### Calculated minimum optical phonon frequency, maximum zone-centre phonon frequency without LO shift and density of states near the Fermi level of crystals that contain iron

The table lists the minimum optical phonon frequency, maximum zone-centre phonon frequency without LO shift and density of states near the Fermi level of 16 crystals that contain iron. All values were calculated with PBE in the unnamed plane-wave code.

```json
[
  {"crystal": "FeSe", "structure": "NiAs type", "min. optical phonon at Γ (cm⁻¹)": 105, "max. phonon at Γ, no LO shift (cm⁻¹)": 179, "DOS within 0.2 eV of the Fermi level (states/eV per atom)": 1.157},
  {"crystal": "InFe2Co", "structure": "P4/mmm", "min. optical phonon at Γ (cm⁻¹)": 82, "max. phonon at Γ, no LO shift (cm⁻¹)": 250, "DOS within 0.2 eV of the Fermi level (states/eV per atom)": 0.831},
  {"crystal": "FeNi4Ir2Ge", "structure": "P4/mmm", "min. optical phonon at Γ (cm⁻¹)": 76, "max. phonon at Γ, no LO shift (cm⁻¹)": 263, "DOS within 0.2 eV of the Fermi level (states/eV per atom)": 0.808},
  {"crystal": "MnFe2Ge", "structure": "Heusler", "min. optical phonon at Γ (cm⁻¹)": 222, "max. phonon at Γ, no LO shift (cm⁻¹)": 264, "DOS within 0.2 eV of the Fermi level (states/eV per atom)": 1.036},
  {"crystal": "FePd", "structure": "C2/m", "min. optical phonon at Γ (cm⁻¹)": 94, "max. phonon at Γ, no LO shift (cm⁻¹)": 264, "DOS within 0.2 eV of the Fermi level (states/eV per atom)": 0.690},
  {"crystal": "GaFe3", "structure": "Fm-3m", "min. optical phonon at Γ (cm⁻¹)": 192, "max. phonon at Γ, no LO shift (cm⁻¹)": 274, "DOS within 0.2 eV of the Fermi level (states/eV per atom)": 0.937},
  {"crystal": "Fe4Co3Ni", "structure": "I4/mmm", "min. optical phonon at Γ (cm⁻¹)": 113, "max. phonon at Γ, no LO shift (cm⁻¹)": 277, "DOS within 0.2 eV of the Fermi level (states/eV per atom)": 1.047},
  {"crystal": "Fe2Co3Pt", "structure": "Cmmm", "min. optical phonon at Γ (cm⁻¹)": -47, "max. phonon at Γ, no LO shift (cm⁻¹)": 280, "DOS within 0.2 eV of the Fermi level (states/eV per atom)": 0.854},
  {"crystal": "Ti4CrFe2Ni", "structure": "R3m", "min. optical phonon at Γ (cm⁻¹)": 158, "max. phonon at Γ, no LO shift (cm⁻¹)": 280, "DOS within 0.2 eV of the Fermi level (states/eV per atom)": 0.721},
  {"crystal": "Fe3Ni2", "structure": "Fmmm", "min. optical phonon at Γ (cm⁻¹)": 66, "max. phonon at Γ, no LO shift (cm⁻¹)": 299, "DOS within 0.2 eV of the Fermi level (states/eV per atom)": 0.940},
  {"crystal": "MnFe6Co", "structure": "P4/mmm", "min. optical phonon at Γ (cm⁻¹)": 175, "max. phonon at Γ, no LO shift (cm⁻¹)": 319, "DOS within 0.2 eV of the Fermi level (states/eV per atom)": 0.850},
  {"crystal": "Fe3Si", "structure": "Fm-3m", "min. optical phonon at Γ (cm⁻¹)": 256, "max. phonon at Γ, no LO shift (cm⁻¹)": 331, "DOS within 0.2 eV of the Fermi level (states/eV per atom)": 0.756},
  {"crystal": "La2FeCoSi2", "structure": "P-4m2", "min. optical phonon at Γ (cm⁻¹)": 96, "max. phonon at Γ, no LO shift (cm⁻¹)": 367, "DOS within 0.2 eV of the Fermi level (states/eV per atom)": 0.525},
  {"crystal": "Na2CrFeF6", "structure": "C2/m", "min. optical phonon at Γ (cm⁻¹)": -262, "max. phonon at Γ, no LO shift (cm⁻¹)": 464, "DOS within 0.2 eV of the Fermi level (states/eV per atom)": 0.437},
  {"crystal": "Ba2FeMoO6", "structure": "Fm-3m", "min. optical phonon at Γ (cm⁻¹)": 114, "max. phonon at Γ, no LO shift (cm⁻¹)": 672, "DOS within 0.2 eV of the Fermi level (states/eV per atom)": 0.203},
  {"crystal": "VFeB2", "structure": "Amm2", "min. optical phonon at Γ (cm⁻¹)": 257, "max. phonon at Γ, no LO shift (cm⁻¹)": 798, "DOS within 0.2 eV of the Fermi level (states/eV per atom)": 0.547}
]
```

The table shows a tendency. The density of states near the Fermi level mostly falls as the maximum zone-centre phonon frequency without LO shift grows. Compare Fe3Ni2 with FePd. The maximum zone-centre phonon frequency without LO shift is higher for Fe3Ni2 (299 cm⁻¹ against 264 cm⁻¹). The density of states near the Fermi level is higher for Fe3Ni2 (0.940 states/eV per atom against 0.690 states/eV per atom). This runs against the tendency. The density of states near the Fermi level ranges from 0.203 states/eV per atom for Ba2FeMoO6 to 1.157 states/eV per atom for FeSe. A negative number in the phonon table does not describe a real vibration. It stands for an imaginary frequency. An imaginary frequency indicates that this form of the structure is not stable.